The following entries cover 16 crystals of space group C2/m that contain oxygen. Their maximum atomic spin moments are calculated values, obtained with r2SCAN in VASP 6.6.1. The geometries were taken from an earlier relaxation with PBE+U. The column of mean atomic mass is fixed by the formula of each crystal and is not a computed result.

```
crystal      max. spin moment of an atom (μB)  mean atomic mass (u)
CaV4Cu3O12                               0.88                    31
NaNi5O6                                  1.58                    34
Li3Mn2GaO6                               3.69                    25
Mn9Ag2O19                                3.57                    34
Mn3Fe4SnO12                              4.04                    35
KLiMnO2                                  4.30                    27
KLi7Ni2O6                                1.46                    19
Rb2KMnO3                                 3.53                    45
Na4V2NiO6                                1.66                    27
TiMn3Fe2O8                               4.46                    32
Sr6V2ZnO12                               0.00                    42
KVOF3                                    1.07                    27
NbCoO4                                   0.00                    36
MnSn9O20                                 2.94                    48
CrReO4                                   2.78                    50
Na2Ti3VO9                                0.98                    26
```

Across the table, the maximum atomic spin moment does not follow the mean atomic mass in any evident way. Crystals that contain manganese, 7 in number, show a mean maximum atomic spin moment of 3.79 μB, compared with 1.16 μB for the rest.